Calculated longitudinal speed of sound, mean nearest-neighbour distance, shear modulus and transverse speed of sound for crystals of space group Immm

For 12 crystals of space group Immm, the longitudinal speed of sound, mean nearest-neighbour distance, shear modulus and transverse speed of sound were computed at the PBEsol level with VASP 6.6.1. The values are given in the table.

| crystal | longitudinal speed of sound (km/s) | mean nearest-neighbour distance (Å) | shear modulus (GPa) | transverse speed of sound (km/s) |
|---|---|---|---|---|
| Cu2Pt | 4.51 | 2.590 | 61 | 2.092 |
| WMo3Si8 | 8.13 | 2.586 | 192 | 5.147 |
| Y2InN3 | 6.69 | 2.385 | 99 | 3.830 |
| K2MgO2 | 4.92 | 2.264 | 13 | 2.245 |
| Sc4InN5 | 8.65 | 2.223 | 142 | 5.185 |
| Sc4AlN5 | 10.04 | 2.169 | 162 | 6.132 |
| Ca2CuO3 | 7.04 | 2.038 | 68 | 3.978 |
| NaLi2F3 | 6.43 | 2.019 | 37 | 3.707 |
| WSn3O8 | 5.99 | 2.017 | 81 | 3.279 |
| GeSn3O8 | 6.87 | 1.969 | 90 | 3.663 |
| Li2PtO2 | 4.61 | 1.956 | 47 | 2.479 |
| WGe3O8 | 7.10 | 1.925 | 125 | 4.158 |

Of the crystals listed, Cu2Pt had the largest mean nearest-neighbour distance (2.590 Å) and WGe3O8 the smallest (1.925 Å). We found no systematic connection between the mean nearest-neighbour distance and the shear modulus here.